Computed formation energy and volume per atom of crystals of four elements

This data set lists the formation energy and volume per atom of 10 crystals of four elements, all calculated with rVV10 in VASP 6.6.1.

| crystal | formation energy (eV/atom) | volume per atom (Å³) |
|---|---|---|
| PtSnSe2S2 (P3m1) | −0.38 | 22.81 |
| GeBiSb3S7 (P3m1) | −0.39 | 24.81 |
| TaReTeSe3 (P3m1) | −0.32 | 23.28 |
| ScGe2SbSe5 (P3m1) | −0.64 | 25.24 |
| ZrPtP2Br2 (Pm) | −0.63 | 23.32 |
| SiGeSn2O8 (I-4m2) | −1.91 | 11.57 |
| TiTaTe2Se2 (P-6m2) | −0.59 | 25.73 |
| ZrPt3Se4S4 (P2/m) | −0.60 | 21.73 |
| ZrGeSnC (R3m) | 0.17 | 22.09 |
| SnGeSiC (R3m) | 0.22 | 18.41 |

TiTaTe2Se2 has the largest volume per atom in this set, 25.73 Å³, while SiGeSn2O8 has the smallest, 11.57 Å³. Knowing the volume per atom of a crystal in this set does not tell you much about its formation energy. If the table is split into the 4 crystals that contain tin and the rest, the mean volume per atom is 18.72 Å³ for the first group and 24.02 Å³ for the second.